**Calculated values of outward shift of the neighbours and defect formation energy: point defects in crystals that contain phosphorus**

The table lists the outward shift of the neighbours and defect formation energy of 13 point defects in crystals that contain phosphorus, calculated with PET-MAD-S 1.6 in UPET.

| crystal | crystal structure | defect | mean outward shift of neighbours (Å) | defect formation energy (eV) |
|---|---|---|---|---|
| Ga4P3N | P-43m | N vacancy, cell of 31 atoms | 0.15 | 2.7 |
| Ga4In3As2P5 | Cm | As-on-Ga antisite (site 2 of 4), cell of 28 atoms | 0.10 | 2.3 |
| In6SbAs4P | Pm | In-on-As antisite (site 4 of 4), cell of 24 atoms | 0.11 | 2.2 |
| ZrTiPTe2 | – | Te vacancy (next to 1 Ti and 2 Zr), sheet, cell of 19 atoms | 0.17 | 2.2 |
| AlIn2SbP2 | P-3m1 | Al vacancy, cell of 23 atoms | 0.14 | 2.1 |
| KYPt2P2 | Pmm2 | P vacancy (site 1 of 2), cell of 23 atoms | 0.43 | 2.0 |
| Al3Ga3P5N | Cm | P-on-Ga antisite (next to 2 N and 2 P), cell of 36 atoms | 0.17 | 1.8 |
| ZnGeP2 | I-42d | P-on-Ge antisite, cell of 32 atoms | -0.09 | 0.7 |
| AlB2As2P | P3m1 | B-on-Al antisite (site 2 of 2), cell of 48 atoms | -0.23 | 0.6 |
| NbPS | Immm | S-on-P antisite, cell of 30 atoms | 0.05 | 0.1 |
| Nb4PC2S | P-6m2 | S-on-P antisite, +2.4% biaxial strain in the (0001) plane, cell of 32 atoms | 0.03 | -0.3 |
| AlIn4As4P | Cm | Al-on-In antisite (site 2 of 4), cell of 30 atoms | -0.15 | -0.4 |
| Ga2PN | R3m | N-on-P antisite, cell of 28 atoms | -0.25 | -0.6 |

Crystals with a larger outward shift of the neighbours generally have a higher defect formation energy as well, though not without exception. The P-on-Ga antisite in Al3Ga3P5N and the As-on-Ga antisite in Ga4In3As2P5 run against this trend. The outward shift of the neighbours of the P-on-Ga antisite in Al3Ga3P5N is larger (0.17 Å versus 0.10 Å), while its defect formation energy is lower (1.8 eV versus 2.3 eV). In terms of defect formation energy, the N vacancy in Ga4P3N comes top with 2.7 eV and the N-on-P antisite in Ga2PN bottom with -0.6 eV. Defect energies are given for neutral defects, with atoms exchanged with the pure elements.